# Films that contain molybdenum: calculated density of states near the Fermi level and work function

Using PBE calculations run in SIESTA, the density of states near the Fermi level and work function were determined for 13 films that contain molybdenum. The results are shown below. The crystal structures were not relaxed with the method used for the properties but, in a preceding step, with PBEsol.

| crystal | crystal structure | film | DOS within 0.2 eV of the Fermi level (states/eV per atom) | work function (eV) |
|---|---|---|---|---|
| W2Mo(10-10) | CdI2 type | 11.6 Å | 0.66 | 3.83 |
| TaMoCN(11-20) | P-6m2 | 9.0 Å | 0.51 | 3.20 |
| WMo2(001) | Fmmm | 13.3 Å | 0.76 | 4.14 |
| TiMoC(11-20) | P3m1 | 7.5 Å | 0.76 | 3.03 |
| TiMoN2(11-20) | P-6m2 | 4.3 Å | 0.66 | 3.48 |
| MoP2(100) | C2/m | 7.4 Å | 0.43 | 4.60 |
| MnPt6Mo(111) | – | 9 Å, Mo at the surface | 0.76 | 5.30 |
| TiMo2Si6(001) | C222 | 19.4 Å | 0.44 | 4.18 |
| MoGe2(100) | Pnma | 9.5 Å | 0.57 | 4.59 |
| Ta2Mo2CN(100) | I-4m2 | 4.3 Å | 0.72 | 3.66 |
| NiMo(110) | P4/mmm | 7.4 Å | 1.06 | 3.99 |
| TaCo2Mo(110) | Pmmm | 6.5 Å | 1.28 | 4.42 |
| CrW2MoN4(010) | Cm | 4.2 Å | 0.62 | 3.96 |

Among all entries, the largest work function is found for MnPt6Mo(111) and the smallest work function for TiMoC(11-20), with values of 5.30 eV and 3.03 eV respectively. Here the work function varies without any evident dependence on the density of states near the Fermi level. Taking the 3 crystals that contain carbon as one group, their mean work function comes to 3.30 eV, against 4.25 eV for all other crystals in the table.